## Table of degree of spin polarisation near the Fermi level, net spin moment per atom and density for crystals that contain tin

The following table gives degree of spin polarisation near the Fermi level, net spin moment per atom and density for 7 crystals that contain tin, as calculated by the unnamed code at the PBE level. The mean atomic mass is not a calculated result. It follows from the chemical formula.

| crystal | degree of spin polarisation (%) | net moment per atom (μB) | density (g/cm³) | mean atomic mass (u) |
|---|---|---|---|---|
| Cu2GeSnO6 (R3) | 100.0 | 0.200 | 6.28 | 41.44 |
| ZnCuSn2O6 (R3) | 100.0 | 0.100 | 6.50 | 46.23 |
| CdCuSn2O6 (R3) | 100.0 | 0.100 | 6.72 | 50.94 |
| Ba2MnSnO6 (P4/mmm) | 100.0 | 0.300 | 6.76 | 54.43 |
| CoSn (NiAs type) | 32.7 | 0.414 | 8.42 | 88.82 |
| Fe2NiSn (Ama2) | 28.1 | 1.236 | 8.74 | 72.27 |
| Mn2NiSn (Ama2) | 10.9 | 1.186 | 8.56 | 71.82 |

The data show a general tendency for net spin moment per atom to increase as density increases. The tendency does not hold for CdCuSn2O6 compared with Cu2GeSnO6. Although CdCuSn2O6 has the higher density (6.72 g/cm³, against 6.28 g/cm³ for Cu2GeSnO6), its net spin moment per atom of 0.100 μB is smaller than the 0.200 μB of Cu2GeSnO6. The 4 crystals that contain oxygen have a mean net spin moment per atom of 0.175 μB. For the others, the mean is 0.945 μB.